### Point defects in crystals that contain nitrogen and their distance to the site's neighbours, change in volume per atom and maximum gap near the Fermi level

This page gathers distance to the site's neighbours, change in volume per atom and maximum gap near the Fermi level for 18 point defects in crystals that contain nitrogen. None of these numbers are measured. They come from PBEsol calculations run in VASP 6.6.1.

| crystal | crystal structure | defect | mean distance to neighbours (Å) | change in volume (%) | max. gap near the Fermi level (eV) |
|---|---|---|---|---|---|
| Al6P5N | P31m | C-doped, cell of 36 atoms | 1.98 | -3.10 | 1.427 |
| Si5GeN8 | I-4 | B-doped, cell of 28 atoms | 1.60 | -2.57 | 3.492 |
| B6P5N | Cm | 6.67% S | 1.98 | -0.17 | 0.969 |
| Y2ScInN4 | R-3m | Sn-doped, cell of 32 atoms | 2.32 | 0.18 | 0.973 |
| Sc3InN4 | C2/m | 8.33% Zr | 2.22 | 0.30 | 0.565 |
| ScGaN2 | P-4m2 | 6.25% O | 2.09 | 0.77 | 1.769 |
| TaNbN2 | Imm2 | 20% Zr | 2.27 | 1.07 | 0.392 |
| GaAl3N4 | P3m1 | Ge-doped, cell of 32 atoms | 1.95 | 1.07 | 3.048 |
| Sc3Ga2N5 | C2/m | C-doped, cell of 30 atoms | 2.20 | 1.10 | 0.566 |
| Zn2SiGeN4 | Pc | 25% Al | 1.93 | 1.11 | 2.436 |
| AlGa6InN8 | P-42m | 12.5% C | 2.02 | 1.18 | 1.222 |
| Ga3AlN4 | P3m1 | O-doped, cell of 32 atoms | 2.01 | 1.25 | 1.822 |
| BN | wurtzite | 12.5% C | 1.59 | 1.74 | 3.907 |
| GaN | wurtzite | Na-doped, cell of 36 atoms | 2.23 | 1.97 | 1.586 |
| AlN | wurtzite | 12.5% C | 1.95 | 2.26 | 3.241 |
| Al2InN3 | P3m1 | Se-doped, cell of 36 atoms | 2.47 | 3.58 | 0.269 |
| Si3N4 | P6_3/m | Bi-doped, cell of 28 atoms | 2.12 | 5.79 | 1.562 |
| Al5GaP2N4 | P31m | 20% Pb | 2.54 | 9.71 | 0.770 |

The maximum gap near the Fermi level ranges from 0.269 eV for Se-doped Al2InN3 up to 3.907 eV for BN with 12.5% C. If you compare pairs of crystals, the one with the larger distance to the site's neighbours mostly has the smaller maximum gap near the Fermi level. Not every pair follows this. For Na-doped GaN the distance to the site's neighbours is 2.23 Å and the maximum gap near the Fermi level is 1.586 eV. For B6P5N with 6.67% S they are 1.98 Å and 0.969 eV. So the larger distance to the site's neighbours here comes with the larger maximum gap near the Fermi level.